### Calculated lattice parameter a and density for crystals of space group P4mm that contain oxygen

In this example, VASP and rev-vdW-DF2 were used to calculate the lattice parameter a and density for 8 crystals of space group P4mm that contain oxygen, and the results are collected in the table below.

| crystal | a (Å) | density (g/cm³) |
|---|---|---|
| Mn2GePbO6 | 3.7222 | 6.821 |
| ZnGe2O3 | 3.7302 | 4.789 |
| Sc2CoIrO6 | 3.7385 | 6.279 |
| ZnSn2O3 | 3.8732 | 5.537 |
| Cd2CuSn3O6 | 3.9196 | 6.155 |
| CaCuSnO3 | 3.9226 | 5.008 |
| Mg2CdPbO4 | 4.0013 | 5.865 |
| ZnPb2O3 | 4.0065 | 8.141 |

In this set of crystals, the lattice parameter a does not tell us much about the density. The two show no clear connection. Look at Mn2GePbO6 next to ZnGe2O3. Both have about the same lattice parameter a (3.7222 Å against 3.7302 Å), but the density is 6.821 g/cm³ for Mn2GePbO6 and 4.789 g/cm³ for ZnGe2O3. A quick scan shows that the lattice parameter a ranges from 3.7222 Å for Mn2GePbO6 up to 4.0065 Å for ZnPb2O3.